Calculations with PBEsol in VASP 6.6.1 provided the maximum gap near the Fermi level, change in volume per atom and distance to the site's neighbours of the 13 point defects in crystals that contain sulfur in the table.

```
crystal     crystal structure                                               defect  max. gap near the Fermi level (eV)  change in volume (%)  mean distance to neighbours (Å)
MgZnHg2S4                Pmm2                                             6.25% As                                 0.3                 0.540                           2.5431
ZnCd4Se2S3                R3m                                             8.33% Al                                 0.3                -0.495                           2.3028
ZnCd3Se2S2                 Pm    16.7% In, +1.2% biaxial strain in the (001) plane                                 0.4                 0.820                           2.6337
Cd2SeS                     Cm                           As-doped, cell of 24 atoms                                 0.4                 0.844                           2.5824
Ga2CdS4                spinel                                             12.5% Sb                                 0.6                 1.405                           2.5895
AlCuTeS            I2_12_12_1                           Cd-doped, cell of 32 atoms                                 0.6                 1.184                           2.6357
ZnAg2GeS4                 I-4                           Ga-doped, cell of 32 atoms                                 0.9                -0.097                           2.2718
Zn5CdSe3S3               P3m1                            P-doped, cell of 36 atoms                                 0.9                -0.067                           2.2970
NaS                      Cmcm  6.25% Ca, +1.5% biaxial strain in the (11-20) plane                                 1.0                -0.436                           2.7608
Zn2SeS                  I-42m                                              12.5% P                                 1.4                 0.028                           2.3051
Zn5SeS4                   R3m                                              8.33% P                                 1.6                 0.057                           2.2943
ZnS               zinc blende                                             12.5% Br                                 1.7                 4.763                           2.7377
NaLuS2                   R-3m                            N-doped, cell of 28 atoms                                 2.2                -2.258                           2.6510
```

Grouping the table by whether the crystals contain cadmium gives a mean maximum gap near the Fermi level of 0.5 eV for those 5 crystals and 1.2 eV for the others. In this set of crystals, the distance to the site's neighbours does not follow the maximum gap near the Fermi level in any clear way.